Crystals that contain aluminium, with calculated bulk modulus and birefringence

Here you will find 12 crystals that contain aluminium, each with its bulk modulus and birefringence. None of these values are measured. They come from PBE calculations run in VASP 6.6.1.

```
crystal           structure  bulk modulus (GPa)  birefringence, extraordinary less ordinary index
AlCuO2                 R-3m              167.87                                            −0.308
ScAlCu2O4             P-3m1              146.47                                            −0.221
BaTiAlBO6                R3               89.47                                            −0.193
BaHfAl2O6            P4/mmm              186.05                                            −0.170
K2ZrAlBO6               R3m               58.97                                            −0.139
ScAlO3                  R3m              192.71                                            −0.113
LuAl2BiO6                R3              143.77                                            −0.017
Al2AsP                P2_13               71.65                                             0.000
LaAlO3     cubic perovskite              192.83                                             0.000
Al4SbAs3              P-43m               61.74                                             0.000
MgZnAl4O8             F-43m              185.49                                             0.000
AlN                wurtzite              194.29                                             0.051
```

The bulk modulus ranges from 58.97 GPa for K2ZrAlBO6 to 194.29 GPa for AlN. Sorting by bulk modulus does not put the crystals in any recognisable order of birefringence. With bulk moduli of 146.47 GPa and 143.77 GPa, ScAlCu2O4 and LuAl2BiO6 are nearly alike in this respect. Their birefringences, however, are -0.221 and -0.017.